# Crystals that contain bromine: elastic constant C11, elastic constant C33, shear modulus and elastic constant C12

Listed below are 6 crystals that contain bromine, each with its elastic constant C11, elastic constant C33, shear modulus and elastic constant C12, all calculated with PBEsol as implemented in Quantum ESPRESSO.

```
crystal,structure,C11 (GPa),C33 (GPa),shear modulus (GPa),C12 (GPa)
Ag3BrCl2,I4/mmm,65.0,82.81,8.9,54.17
KTlBr2,P-3m1,22.7,31.41,7.0,14.77
Li2Ag2BrCl3,R3m,54.8,60.34,11.2,29.41
K2CuBr4,P4/mmm,24.4,23.15,7.3,8.88
Rb2IBrO6,R3m,47.0,29.90,14.9,13.62
La2I3Br3,P-6,40.1,50.76,14.9,13.87
```

A higher elastic constant C12 is, for the most part, accompanied by a higher elastic constant C33. One departure concerns KTlBr2 and La2I3Br3. With an elastic constant C12 of 14.77 GPa, KTlBr2 exceeds La2I3Br3 (13.87 GPa), while its elastic constant C33, at 31.41 GPa, is lower than that of La2I3Br3, at 50.76 GPa. At the extremes of the table are Ag3BrCl2, whose elastic constant C33 of 82.81 GPa is the highest elastic constant C33 listed, and K2CuBr4, whose elastic constant C33 of 23.15 GPa is the lowest elastic constant C33.